For each of 9 point defects in crystals that contain lithium, the distance to the site's neighbours, maximum gap near the Fermi level and change in volume per atom were calculated using PBEsol as implemented in the unnamed code, and the results are collected in the following table.

```
crystal	crystal structure	defect	mean distance to neighbours (Å)	max. gap near the Fermi level (eV)	change in volume (%)
LiCl	rock salt	Ag-doped, cell of 54 atoms	2.655	4.4	1.403
CsLiMoO4	F-43m	Pb-doped, cell of 28 atoms	2.315	3.7	14.391
LiF	rock salt	Pd-doped, cell of 54 atoms	2.256	2.9	4.312
LiH	rock salt	Mg-doped, cell of 54 atoms	1.970	2.7	1.603
LiGe2N3	Cmc2_1	In-doped, cell of 36 atoms	2.092	2.5	2.417
Li3BiS3	R3c	25% Pb	2.626	2.2	0.063
Li3BiO4	P2/c	4.17% F	2.231	1.0	1.098
BaLiP	P-62m	11.1% Se	3.199	0.8	-0.031
Li3P	P6_3/mmc	12.5% Ge, +2% biaxial strain in the (0001) plane	2.701	0.3	1.050
```

Across the table, the change in volume per atom is largest for Pb-doped CsLiMoO4 (14.391 %) and smallest for BaLiP with 11.1% Se (−0.031 %). The maximum gap near the Fermi level and the change in volume per atom are positively correlated in this set, in that a larger maximum gap near the Fermi level usually goes together with a larger change in volume per atom. The trend does not hold for Ag-doped LiCl and Pd-doped LiF. The maximum gap near the Fermi level is larger for Ag-doped LiCl (4.4 eV) than for Pd-doped LiF (2.9 eV), but the change in volume per atom of Ag-doped LiCl, 1.403 %, is smaller than the 4.312 % of Pd-doped LiF.